The table below gives the work function, surface energy and mean nearest-neighbour distance of 9 films with (100) faces, all calculated with PBE in GPAW.

| crystal | crystal structure | film | work function (eV) | surface energy (J/m²) | mean nearest-neighbour distance (Å) |
|---|---|---|---|---|---|
| TaTe4(100) | P4/mcc | 6.6 Å | 4.780 | 0.100 | 2.8878 |
| W3Si4Ge2(100) | Fmm2 | 9.2 Å | 4.395 | 2.009 | 2.5507 |
| TiGe2(100) | Fddd | 3.8 Å | 4.071 | 1.372 | 2.5440 |
| Al4CuRh(100) | I422 | 6.0 Å | 4.304 | 1.477 | 2.4827 |
| FeCl2(100) | rutile | 11.9 Å | 5.604 | −0.010 | 2.3744 |
| CoCuGe2(100) | Pmn2_1 | 7.1 Å | 4.515 | 1.301 | 2.3502 |
| CuSeS(100) | Pca2_1 | 12.0 Å | 5.111 | 0.156 | 2.2840 |
| YScAlN3(100) | C2/m | 4.8 Å | 3.261 | 2.274 | 2.0336 |
| PdPtF8(100) | C2 | 13.5 Å | 8.549 | 0.410 | 1.9187 |

The surface energy is highest for YScAlN3(100) (2.274 J/m²) and lowest for FeCl2(100) (−0.010 J/m²). The work function and the surface energy mostly run opposite: where the work function is larger, the surface energy tends to be lower. W3Si4Ge2(100) and TiGe2(100) go against this. The work function of W3Si4Ge2(100) is larger (4.395 eV against 4.071 eV), but its surface energy is higher (2.009 J/m² against 1.372 J/m²). Averaged over the 3 crystals that contain germanium, the surface energy is 1.561 J/m², against 0.735 J/m² for the rest.